For 13 films that contain aluminium, the band gap and mean nearest-neighbour distance given here were calculated with LDA, using CP2K.

| crystal | crystal structure | film | band gap (eV) | mean nearest-neighbour distance (Å) |
|---|---|---|---|---|
| AlGaCu2O4(10-10) | P-3m1 | 12.6 Å | 0.93 | 1.855 |
| Al2CS(11-20) | R3m | 5.1 Å | 0.00 | 1.886 |
| AlGaPN(11-20) | R3m | 3.5 Å | 2.56 | 1.924 |
| Sc2AlN3(100) | C2/m | 4.6 Å | 0.00 | 1.973 |
| Al3In2N5(001) | – | 10 Å, In at the surface | 0.51 | 2.009 |
| ZrAlC2(110) | P4/mmm | 11.4 Å | 0.00 | 2.163 |
| Al3AsP2(100) | Pmn2_1 | 7.9 Å | 1.26 | 2.335 |
| Al2S3(0001) | R-3c | 8.2 Å | 2.31 | 2.343 |
| Al4Ni3(001) | C2/m | 9.1 Å | 0.00 | 2.349 |
| Al2GaAs2P(010) | Imm2 | 5.9 Å | 0.39 | 2.381 |
| Al2NiCu(110) | P4/mmm | 6.2 Å | 0.00 | 2.430 |
| AlGa4Sb5(100) | Imm2 | 4.3 Å | 1.04 | 2.578 |
| AlSb(110) | zinc blende | 6.6 Å | 0.00 | 2.636 |

No consistent relation between the mean nearest-neighbour distance and the band gap can be seen in these data. Of the crystals listed, 3 contain phosphorus. Their band gap averages 1.40 eV, while the remaining crystals average 0.48 eV. The mean nearest-neighbour distance hardly distinguishes Al2S3(0001) (2.343 Å) from Al4Ni3(001) (2.349 Å), whereas the band gap does, being 2.31 eV for the former and 0.00 eV for the latter.